## Calculated values of defect formation energy, maximum shift of a host atom and outward shift of the neighbours for point defects in crystals that contain carbon

I computed the defect formation energy, maximum shift of a host atom and outward shift of the neighbours of 8 point defects in crystals that contain carbon at the PET-OMat-S level with UPET, and the table below summarizes the values.

```
crystal	crystal structure	defect	defect formation energy (eV)	max. shift of a host atom (Å)	mean outward shift of neighbours (Å)
ZrHfAl4C5	R3m	Al vacancy (site 1 of 4), cell of 32 atoms	5.18	0.15	0.1
TiTa2Nb2C5	Cm	Nb vacancy (site 2 of 2), cell of 29 atoms	4.21	0.09	0.0
Sc3GaC	Pm-3m	Ga vacancy, cell of 34 atoms	3.09	0.05	0.0
TaW2C3	P-6m2	C vacancy (next to 6 W), cell of 23 atoms	2.68	0.02	0.0
TiMoCN	P3m1	N vacancy (next to 6 Mo), cell of 31 atoms	2.31	0.06	0.0
HfTiCO	R3m	Ti-on-Hf antisite, cell of 28 atoms	-0.04	0.02	0.0
BC2N	Pmm2	B-on-C antisite (next to 2 C and 2 N), cell of 32 atoms	-1.01	0.06	0.1
Si2Ge5C	P3m1	C vacancy, cell of 31 atoms	-1.60	1.59	-0.2
```

The maximum shift of a host atom and the outward shift of the neighbours do not appear to be related in any clear way here.